The formation energy and transverse speed of sound of crystals that contain lithium

For this report, the formation energy and transverse speed of sound of 9 crystals that contain lithium were calculated with SevenNet-l3i5 using SevenNet 0.13.0, and the results are collected in the following table.

```json
[
  {"crystal": "Li2NbAsO6", "structure": "R-3", "formation energy (eV/atom)": -1.9532, "transverse speed of sound (km/s)": 4.783},
  {"crystal": "Li2NbBiO6", "structure": "R-3", "formation energy (eV/atom)": -1.8153, "transverse speed of sound (km/s)": 3.329},
  {"crystal": "Na3LiB4O8", "structure": "P1", "formation energy (eV/atom)": -2.2681, "transverse speed of sound (km/s)": 3.097},
  {"crystal": "Li2PbTeO6", "structure": "R3", "formation energy (eV/atom)": -1.3196, "transverse speed of sound (km/s)": 3.061},
  {"crystal": "Sr2LiAuO4", "structure": "P4/mmm", "formation energy (eV/atom)": -1.8708, "transverse speed of sound (km/s)": 2.617},
  {"crystal": "LiScNbS4", "structure": "P2/m", "formation energy (eV/atom)": -1.3677, "transverse speed of sound (km/s)": 2.581},
  {"crystal": "CaLiAlCu", "structure": "F-43m", "formation energy (eV/atom)": -0.0821, "transverse speed of sound (km/s)": 2.320},
  {"crystal": "Sr4Li4Al3Sn", "structure": "P3m1", "formation energy (eV/atom)": -0.1833, "transverse speed of sound (km/s)": 2.138},
  {"crystal": "Sr2Li2AlSn", "structure": "P6_3mc", "formation energy (eV/atom)": -0.3053, "transverse speed of sound (km/s)": 2.027}
]
```

Crystals with a higher formation energy tend to have a lower transverse speed of sound, although this is a general tendency and not a strict rule. When CaLiAlCu and Sr2Li2AlSn are compared, the tendency is reversed: CaLiAlCu has the higher formation energy, -0.0821 eV/atom against -0.3053 eV/atom, yet its transverse speed of sound is higher, 2.320 km/s against 2.027 km/s. The two ends of the range of transverse speed of sound are Li2NbAsO6, with the highest transverse speed of sound of 4.783 km/s, and Sr2Li2AlSn, with the lowest transverse speed of sound of 2.027 km/s. The 5 crystals that contain oxygen have a mean transverse speed of sound of 3.377 km/s, compared with 2.266 km/s for the rest.

These calculations cannot tell whether every one of these crystals can be produced, and some of them are known only as hypothetical structures.